Distance to the site's neighbours, change in volume per atom and maximum gap near the Fermi level of point defects in crystals that contain oxygen

The distance to the site's neighbours, change in volume per atom and maximum gap near the Fermi level given below were computed for 15 point defects in crystals that contain oxygen at the HSE06 level, with the unnamed code used for all runs.

| crystal | crystal structure | defect | mean distance to neighbours (Å) | change in volume (%) | max. gap near the Fermi level (eV) |
|---|---|---|---|---|---|
| GeO2 | rutile | 25% Pb | 2.090 | 11.969 | 2.5 |
| Y2O3 | P-3m1 | 5.56% As | 2.730 | 7.337 | 2.4 |
| BaSnO3 | cubic perovskite | 8.33% S | 2.369 | 6.508 | 1.6 |
| NbInO4 | P2/c | S-doped, cell of 24 atoms | 2.378 | 5.088 | 3.9 |
| Ca3SiO | Imma | 12.5% S | 2.590 | 4.408 | 0.8 |
| TiO2 | Pnma | Hf-doped, cell of 24 atoms | 2.063 | 3.223 | 4.2 |
| MgAl2O4 | Cmcm | 2.5% S | 2.200 | 2.786 | 6.2 |
| ScVO4 | I4_1/a | 10% Pb | 2.018 | 1.958 | 3.5 |
| Sc6TeO12 | R-3 | Y-doped, cell of 38 atoms | 2.244 | 1.666 | 5.5 |
| BaCu2O2 | I4_1/amd | Ag-doped, cell of 30 atoms | 2.076 | 1.120 | 2.7 |
| BaTiO3 | R3m | 7.14% Si | 2.033 | 1.032 | 4.1 |
| LiTaO3 | R3c | Cu-doped, cell of 70 atoms | 2.402 | 0.528 | 3.3 |
| Bi2SeO2 | I4/mmm | 25% Ga | 1.898 | −0.291 | 1.5 |
| ScNbO4 | P2/c | 25% V | 1.905 | −2.160 | 4.1 |
| SnO2 | Pbcn | 12.5% Mn | 1.929 | −3.061 | 3.4 |

A larger change in volume per atom mostly goes together with a larger distance to the site's neighbours in this table. An exception is found for Hf-doped TiO2 and Cu-doped LiTaO3: Hf-doped TiO2 has the larger change in volume per atom of the two (3.223 % against 0.528 %), yet its distance to the site's neighbours is smaller (2.063 Å against 2.402 Å). A further exception is found for GeO2 with 25% Pb and Ca3SiO with 12.5% S: GeO2 with 25% Pb has the larger change in volume per atom of the two (11.969 % against 4.408 %), yet its distance to the site's neighbours is smaller (2.090 Å against 2.590 Å). In terms of change in volume per atom, GeO2 with 25% Pb comes out on top with 11.969 %, and SnO2 with 12.5% Mn at the bottom with −3.061 %.